## Calculated formation energy and net spin moment per atom of crystals that contain silicon

For 11 crystals that contain silicon, the table gives the formation energy and net spin moment per atom obtained from PBEsol calculations in GPAW. Unlike the other columns, the mean atomic mass comes from the formula rather than from the calculations.

| crystal | formation energy (eV/atom) | net moment per atom (μB) | mean atomic mass (u) |
|---|---|---|---|
| TaNbIr4Mo2Si4 (Pm) | -0.707 | 0.08 | 112.2 |
| CoIrSi (Pm) | -0.501 | 0.09 | 93.1 |
| Ta2NbCo3SiGe2 (Amm2) | -0.516 | 0.13 | 89.4 |
| La2MnCoSiGe (Pmm2) | -0.577 | 0.09 | 82.1 |
| TaNb2Co3SiGe2 (Amm2) | -0.537 | 0.15 | 79.7 |
| Zr3VRuMoSi3 (Pm) | -0.794 | 0.14 | 67.3 |
| Co4SiGe (R-3m) | -0.061 | 0.23 | 56.1 |
| Co5Si3Ge2 (P2/m) | -0.344 | 0.22 | 52.4 |
| ZrCo5NiSi6 (Cmm2) | -0.671 | 0.00 | 47.2 |
| ZrCo3Ni3Si6 (Cmm2) | -0.660 | 0.03 | 47.1 |
| AlFe3Si (Pm-3m) | 0.508 | 0.98 | 44.5 |

The net spin moment per atom and the formation energy tend to rise together: crystals with a larger net spin moment per atom mostly show a higher formation energy. The tendency does not hold for Zr3VRuMoSi3 and ZrCo3Ni3Si6. Of the two, Zr3VRuMoSi3 has the larger net spin moment per atom (0.14 μB against 0.03 μB), while its formation energy is lower: -0.794 eV/atom against -0.660 eV/atom.

Averaged over the 8 crystals that contain cobalt, the net spin moment per atom comes to 0.12 μB. For the others the mean is 0.40 μB. Among these crystals, AlFe3Si has the largest net spin moment per atom, at 0.98 μB, while ZrCo5NiSi6 has the smallest, at 0.00 μB.